# Computed electron affinity, ionisation energy and band gap for films with (010) faces

For 9 films with (010) faces we calculated the electron affinity, ionisation energy and band gap with HSE06+D3(BJ), using VASP. The results are collected in the table below. Keep in mind that the geometries come from an earlier relaxation with PBEsol.

```
crystal	crystal structure	film	electron affinity (eV)	ionisation energy (eV)	band gap (eV)
AlH3(010)	Pnnm	3.7 Å	2.5	6.9	4.4
Mg4TeSe3(010)	Cm	4.3 Å	2.9	6.8	3.9
AlB3As2P2(010)	Cm	3.4 Å	3.8	5.9	2.1
Al2In3SbAs4(010)	Cm	4.3 Å	3.4	5.6	2.3
CdHg2Te3(010)	Imm2	13.8 Å	4.2	5.5	1.3
LaCO(010)	C2/m	5.9 Å	1.1	5.1	4.0
BiSbTe2S(010)	Cm	8.4 Å	4.0	5.0	1.0
GeSnN2(010)	Ima2	11.5 Å	3.6	4.8	1.2
SrCaH4(010)	Pmc2_1	20.8 Å	1.0	4.5	3.5
```

The band gap spans a range from 1.0 eV for BiSbTe2S(010) up to 4.4 eV for AlH3(010). In most rows, a larger band gap is paired with a smaller electron affinity. Treat this as a tendency, not a rule. A counterexample: AlH3(010) (band gap 4.4 eV, electron affinity 2.5 eV) and SrCaH4(010) (band gap 3.5 eV, electron affinity 1.0 eV). The band gap of AlH3(010) is larger, yet its electron affinity is larger.